**Table of minimum direct gap, volume per atom and formation energy: crystals that contain zinc**

This table holds the minimum direct gap, volume per atom and formation energy of 12 crystals that contain zinc, calculated with PBE in VASP.

<table>
<tr><th>crystal</th><th>minimum direct gap (eV)</th><th>volume per atom (Å³)</th><th>formation energy (eV/atom)</th></tr>
<tr><td>Zn2CdO3 (C2)</td><td>0.2</td><td>13.8</td><td>−1.267</td></tr>
<tr><td>ZnIn2O4 (R3m)</td><td>0.5</td><td>13.6</td><td>−1.465</td></tr>
<tr><td>Zn5Sn2SeS6 (R3m)</td><td>0.7</td><td>23.8</td><td>−0.585</td></tr>
<tr><td>Zn2CdTe3 (Imm2)</td><td>0.8</td><td>31.7</td><td>−0.457</td></tr>
<tr><td>Zn5Te2S3 (I-4m2)</td><td>1.0</td><td>23.6</td><td>−0.617</td></tr>
<tr><td>ZnSe (wurtzite)</td><td>1.2</td><td>23.6</td><td>−0.702</td></tr>
<tr><td>ZnIn2SiO6 (R-3)</td><td>1.6</td><td>10.8</td><td>−1.745</td></tr>
<tr><td>Mg2ZnGeO4 (P4mm)</td><td>1.7</td><td>12.0</td><td>−1.831</td></tr>
<tr><td>Mg2Zn2SeS3 (Amm2)</td><td>2.1</td><td>22.5</td><td>−1.059</td></tr>
<tr><td>HfZn2SnO6 (R3)</td><td>2.5</td><td>11.8</td><td>−2.080</td></tr>
<tr><td>Mg3ZnS4 (Cm)</td><td>2.8</td><td>22.3</td><td>−1.261</td></tr>
<tr><td>Li6ZnO4 (P4_2/nmc)</td><td>3.6</td><td>9.2</td><td>−1.814</td></tr>
</table>

- The formation energy ranges from −2.080 eV/atom for HfZn2SnO6 to −0.457 eV/atom for Zn2CdTe3.
- On the whole, the formation energy is higher where the volume per atom is larger.
- Mg2ZnGeO4 and ZnIn2SiO6 go against this. Mg2ZnGeO4 has the larger volume per atom of the two, 12.0 Å³ compared with 10.8 Å³, but its formation energy, −1.831 eV/atom, is lower than the −1.745 eV/atom of ZnIn2SiO6.
- Likewise, HfZn2SnO6 does not follow the trend when set against Li6ZnO4: with 11.8 Å³ its volume per atom is larger than the 9.2 Å³ of Li6ZnO4, and still its formation energy is lower (−2.080 eV/atom vs. −1.814 eV/atom).
- Taking only the 6 crystals that contain oxygen, I get a mean formation energy of −1.700 eV/atom, against −0.780 eV/atom for all other entries.

These are calculated results only. They do not show whether all the crystals can be made, and some have never existed except on paper.